# Table of minimum direct gaps for crystals that contain magnesium

Listed here are 10 crystals that contain magnesium together with their minimum direct gaps, as calculated in Quantum ESPRESSO 7.5 at the WC level. These calculations start from structures that had already been relaxed with LDA. Mean atomic masses are taken from the chemical formula rather than from the calculations.

\begin{tabular}{lrrr}
\hline
crystal & structure & mean atomic mass (u) & minimum direct gap (eV) \\
\hline
Mg3Cd4HgSe8 & Pm & 84.7 & 0.779 \\
MgHgS2 & R3m & 72.3 & 0.681 \\
Mg4Te3Se & P3m1 & 69.9 & 2.013 \\
Mg3Cd5O8 & Pm & 47.7 & 0.255 \\
MgZn4S5 & R3m & 44.6 & 2.232 \\
Mg3Zn5O8 & Pm & 33.0 & 1.394 \\
MgZnO2 & P3m1 & 30.4 & 1.765 \\
MgZnO2 & Cm & 30.4 & 1.960 \\
MgZnO2 & R-3m & 30.4 & 3.174 \\
MgH2 & rutile & 8.8 & 4.538 \\
\hline
\end{tabular}

Where the mean atomic mass is higher, the minimum direct gap is usually smaller, although the relation is not strict. The tendency does not hold for Mg4Te3Se and Mg3Zn5O8. Although Mg4Te3Se has a higher mean atomic mass (69.9 u, against 33.0 u for Mg3Zn5O8), its minimum direct gap of 2.013 eV is larger than the 1.394 eV of Mg3Zn5O8. The minimum direct gap is largest for MgH2, at 4.538 eV, and smallest for Mg3Cd5O8, at 0.255 eV.